# Calculated volume per atom, formation energy, density and minimum direct gap for crystals of space group C2 that contain oxygen

The table lists the volume per atom, formation energy, density and minimum direct gap of 7 crystals of space group C2 that contain oxygen, calculated with PBE+D3(BJ) in VASP.

<table>
<tr><th>crystal</th><th>volume per atom (Å³)</th><th>formation energy (eV/atom)</th><th>density (g/cm³)</th><th>minimum direct gap (eV)</th></tr>
<tr><td>KCuH2O2</td><td>13.969</td><td>-0.98</td><td>2.708</td><td>2.43</td></tr>
<tr><td>CuAuO4F2</td><td>13.314</td><td>-0.48</td><td>5.652</td><td>0.83</td></tr>
<tr><td>InAgP2O6</td><td>13.115</td><td>-1.53</td><td>4.819</td><td>1.74</td></tr>
<tr><td>InCuP2O6</td><td>12.619</td><td>-1.50</td><td>4.426</td><td>0.72</td></tr>
<tr><td>KLiH2O2</td><td>12.520</td><td>-1.39</td><td>1.770</td><td>3.55</td></tr>
<tr><td>LiInP2O6</td><td>11.895</td><td>-1.88</td><td>3.905</td><td>2.58</td></tr>
<tr><td>Si3GeC2O4</td><td>11.088</td><td>-1.38</td><td>3.668</td><td>2.40</td></tr>
</table>

A larger minimum direct gap tends to go with a lower density. One exception is CuAuO4F2 compared with InCuP2O6: a larger minimum direct gap (0.83 eV against 0.72 eV), but a higher density (5.652 g/cm³ against 4.426 g/cm³). At 5.652 g/cm³, the density of CuAuO4F2 is the highest in the table. At 1.770 g/cm³, that of KLiH2O2 is the lowest.